Table 1 lists the electron affinity, net spin moment per atom and ionisation energy of 8 single layers, calculated at the LDA level with SIESTA 5.4.2. For the geometries, we relied on an earlier relaxation with rev-vdW-DF2.

| crystal | electron affinity (eV) | net moment per atom (μB) | ionisation energy (eV) |
|---|---|---|---|
| NiCl2 | 5.6 | 0.667 | 6.4 |
| MnGeP2Se6 | 4.5 | 0.500 | 5.2 |
| CrBr3 | 5.0 | 0.750 | 6.3 |
| NiPO3 | 6.9 | 0.400 | 7.4 |
| CrFeBr6 | 6.3 | 1.000 | 6.4 |
| CrSBr | 5.5 | 1.000 | 5.7 |
| CdNi2Br6 | 5.6 | 0.444 | 6.2 |
| CrCl3 | 5.0 | 0.750 | 6.5 |

No clear relation between net spin moment per atom and electron affinity is apparent in this table. A mean net spin moment per atom of 0.875 μB is found for the 4 crystals that contain chromium, and one of 0.503 μB for all others.